# Sheets that contain selenium: electron affinity, band gap and ionisation energy

Calculations with LDA, run in GPAW 26.7.0, provide the electron affinity, band gap and ionisation energy of the 14 sheets that contain selenium listed below. The atomic positions and cell shapes had been optimized beforehand with rev-vdW-DF2.

```
crystal,form,electron affinity (eV),band gap (eV),ionisation energy (eV)
W2Te3Se,2 layers,4.09,1.01,5.096
PtSnP2Se6,single layer,4.71,0.95,5.657
PtSn3Se8,single layer,5.16,0.83,5.989
Ge4TeSe3,single layer,3.71,0.99,4.701
Ge2Sb2Se5,single layer,4.99,0.54,5.529
PbSeO3,2 layers,3.09,3.10,6.187
Sb4Te5Se,single layer,4.65,0.55,5.200
PtSe2,single layer,4.64,1.25,5.889
CrAgP2Se6,single layer,4.76,0.84,5.598
PbSe,single layer,3.60,1.12,4.724
PtSeS,3 layers,5.12,0.28,5.399
SnAsSe3,2 layers,4.78,0.42,5.200
Sb2Te2Se,2 layers,4.95,0.17,5.115
MoSe2,3 layers,4.32,1.00,5.327
```

A larger band gap is usually accompanied by a smaller electron affinity in this table. Not every crystal fits. PtSn3Se8 has a larger band gap than SnAsSe3 (0.83 eV against 0.42 eV), but a larger electron affinity (5.16 eV against 4.78 eV). Of all the entries, PtSn3Se8 shows the largest electron affinity (5.16 eV) and PbSeO3 the smallest (3.09 eV).